This table holds maximum shift of a host atom and defect formation energy of 13 hydrogen interstitials. Each value is a SevenNet-l3i5 result from SevenNet.

| crystal | crystal structure | defect | max. shift of a host atom (Å) | defect formation energy (eV) |
|---|---|---|---|---|
| Ti8C5 | R-3m | H interstitial, cell of 27 atoms | 0.023 | −0.801 |
| Ta2VC3 | P-3m1 | H interstitial, cell of 25 atoms | 0.118 | 1.130 |
| Ti6AlSiC4 | P-6m2 | H interstitial, cell of 49 atoms | 0.170 | −0.048 |
| Si3N4 | P6_3/m | H interstitial, cell of 29 atoms | 0.218 | 1.218 |
| YNbO4 | P2/c | H interstitial, cell of 25 atoms | 0.240 | 1.210 |
| IrO2 | P4_2/mnm | H interstitial, +0.75% biaxial strain in the (001) plane, cell of 25 atoms | 0.243 | −0.077 |
| AlIn3O6 | R3 | H interstitial, cell of 41 atoms | 0.261 | 0.610 |
| BiAsO4 | P2_1/c | H interstitial, cell of 25 atoms | 0.286 | 0.000 |
| CaMg2Bi2 | P-3m1 | H interstitial, cell of 31 atoms | 0.349 | 0.482 |
| Si3Ge13 | Cm | H interstitial, cell of 33 atoms | 0.370 | 0.772 |
| Ge | P6_3/mmc | H interstitial, cell of 33 atoms | 0.381 | 0.782 |
| SiGe | P2_1 | H interstitial, cell of 33 atoms | 0.423 | 0.783 |
| Ge2TeS | Cm | H interstitial, cell of 37 atoms | 0.528 | 0.468 |

In this table, defect formation energy and maximum shift of a host atom show no clear relation. The defect formation energy ranges from −0.801 eV for the H interstitial in Ti8C5 to 1.218 eV for the H interstitial in Si3N4. The defects are neutral. Their energies refer to atoms exchanged with the pure elements.